Computed densities of states near the Fermi level for a set of crystals of space group Imm2 that contain carbon

The following table gives the densities of states near the Fermi level of 8 crystals of space group Imm2 that contain carbon, as calculated in VASP with optB86b-vdW. The calculations were performed on crystal structures previously relaxed with PBEsol. No calculation was needed for the mean atomic mass, since it follows from the formula.

| crystal | DOS within 0.2 eV of the Fermi level (states/eV per atom) | mean atomic mass (u) |
|---|---|---|
| Si2Ge2PbC | 0.347 | 70.1 |
| TaSi2Ge2C | 0.325 | 65.7 |
| HfSi2Ge2C | 0.358 | 65.3 |
| Si2Ge2SnC | 0.234 | 55.4 |
| HfTi2CN2 | 0.368 | 52.4 |
| NbSi2Ge2C | 0.376 | 51.1 |
| Ti2MoCN2 | 0.417 | 38.6 |
| Ti2VCN2 | 0.461 | 31.1 |

In most cases, a higher mean atomic mass goes together with a lower density of states near the Fermi level. Comparing Si2Ge2PbC with Si2Ge2SnC shows an exception. The mean atomic mass of Si2Ge2PbC is higher (70.1 u against 55.4 u), while its density of states near the Fermi level is higher (0.347 states/eV per atom against 0.234 states/eV per atom).